**Crystals of space group Cm and their formation energy and minimum direct gap**

CP2K calculations with LDA supplied the formation energy and minimum direct gap of the 13 crystals of space group Cm tabulated below.

<table>
<tr><th>crystal</th><th>formation energy (eV/atom)</th><th>minimum direct gap (eV)</th></tr>
<tr><td>MgSnO2</td><td>−1.94</td><td>2.388</td></tr>
<tr><td>Mg2GeSnO4</td><td>−1.91</td><td>1.775</td></tr>
<tr><td>ScGaInN3</td><td>−0.96</td><td>1.477</td></tr>
<tr><td>Al3B3PN5</td><td>−0.86</td><td>1.674</td></tr>
<tr><td>Al3GaSe6</td><td>−0.75</td><td>1.158</td></tr>
<tr><td>AlB5P2N4</td><td>−0.71</td><td>0.592</td></tr>
<tr><td>Mo2TeSe3</td><td>−0.55</td><td>1.117</td></tr>
<tr><td>Cd5PbSe3S3</td><td>−0.53</td><td>1.098</td></tr>
<tr><td>MgZnCd2Te4</td><td>−0.48</td><td>1.085</td></tr>
<tr><td>Cd4Te3S</td><td>−0.41</td><td>0.271</td></tr>
<tr><td>Al3Ga5As8</td><td>−0.39</td><td>0.812</td></tr>
<tr><td>AlGaInAs3</td><td>−0.34</td><td>0.540</td></tr>
<tr><td>Ga3InAsP3</td><td>−0.33</td><td>0.718</td></tr>
</table>

Ga3InAsP3 shows the highest formation energy in the table (−0.33 eV/atom), while MgSnO2 shows the lowest (−1.94 eV/atom). The minimum direct gap and the formation energy mostly move in opposite directions in this table. Against the trend, MgZnCd2Te4 combines a larger minimum direct gap than AlB5P2N4 (1.085 eV versus 0.592 eV) with a higher formation energy (−0.48 eV/atom versus −0.71 eV/atom). A further exception is Ga3InAsP3: its minimum direct gap of 0.718 eV is larger than the 0.271 eV of Cd4Te3S, yet its formation energy of −0.33 eV/atom is higher than that of Cd4Te3S (−0.41 eV/atom). Split by whether they contain magnesium, the crystals give mean formation energies of −1.44 eV/atom for the 3 that do and −0.58 eV/atom for the others.